### Computed shear modulus and lattice parameter a for a set of crystals of space group P-6m2 that contain carbon

UPET calculations at the PET-OMAD-S level supplied the shear modulus and lattice parameter a of the 14 crystals of space group P-6m2 that contain carbon collected here.

| crystal | shear modulus (GPa) | a (Å) |
|---|---|---|
| TaW2CN2 | 207.25 | 2.900 |
| NbW2CN2 | 203.71 | 2.901 |
| TaMo4CN4 | 161.75 | 2.877 |
| TaW4CN4 | 160.42 | 2.882 |
| V4AsPC2 | 132.93 | 3.054 |
| TaNb2C3 | 116.91 | 3.022 |
| HfAlWC | 106.42 | 3.098 |
| TiRuWC | 93.05 | 2.937 |
| TaWBC | 81.04 | 3.710 |
| TiNbC2 | 79.24 | 3.644 |
| TiNb4AlC2 | 78.39 | 3.077 |
| TaNb3C4 | 77.07 | 3.683 |
| HfNbC2 | 68.20 | 3.106 |
| Cd3Sn3B2C2 | 31.86 | 3.810 |

As a rule, though not without exceptions, the shear modulus is lower where the lattice parameter a is larger. TaWBC and HfNbC2 do not fit the pattern. The lattice parameter a of TaWBC, 3.710 Å, is larger than that of HfNbC2, 3.106 Å, but its shear modulus is higher: 81.04 GPa versus 68.20 GPa.